In the following table you will find 14 crystals of space group P6_3/mmc together with their minimum optical phonon frequency, maximum zone-centre phonon frequency without LO shift, density and volume per atom. All of these numbers were calculated with PET-OMat-S in UPET 0.3.1.

| crystal | min. optical phonon at Γ (cm⁻¹) | max. phonon at Γ, no LO shift (cm⁻¹) | density (g/cm³) | volume per atom (Å³) |
|---|---|---|---|---|
| TiCuN2 | -190 | 497.85 | 5.904 | 9.803 |
| PdSi2 | -123 | 230.22 | 5.830 | 15.436 |
| GaSiN2 | -122 | 1072.61 | 4.453 | 11.729 |
| ZrCuPb | -75 | 180.43 | 10.109 | 19.819 |
| Nb2Co3Ni | -44 | 354.62 | 9.126 | 12.777 |
| Zr2MoC | -32 | 582.74 | 7.341 | 16.423 |
| NiIrGe | 30 | 252.32 | 13.119 | 13.650 |
| ScInS2 | 33 | 347.20 | 4.077 | 22.799 |
| CoAgO2 | 42 | 655.20 | 7.396 | 11.159 |
| AlBiO3 | 55 | 802.07 | 7.173 | 13.148 |
| ThRh2 | 64 | 143.89 | 12.570 | 19.281 |
| MoAs | 98 | 293.12 | 8.693 | 16.320 |
| ZrP | 100 | 372.48 | 5.420 | 18.718 |
| MoN2 | 166 | 1062.96 | 7.174 | 9.565 |

The largest volume per atom in the table belongs to ScInS2, at 22.799 Å³, and the smallest to MoN2, at 9.565 Å³. As a tendency, the volume per atom falls as the maximum zone-centre phonon frequency without LO shift rises in this table. The tendency does not hold for ZrP and NiIrGe. The maximum zone-centre phonon frequency without LO shift of ZrP is 372.48 cm⁻¹ and that of NiIrGe is 252.32 cm⁻¹, but the volume per atom of ZrP, 18.718 Å³, is larger than the 13.650 Å³ of NiIrGe. If I take the 3 crystals that contain nitrogen, their volumes per atom average 10.366 Å³. For the rest of the table the average is 16.321 Å³. A negative entry in this table of phonon frequencies stands for an imaginary frequency, and such a frequency tells us that the structure, as given, is not stable.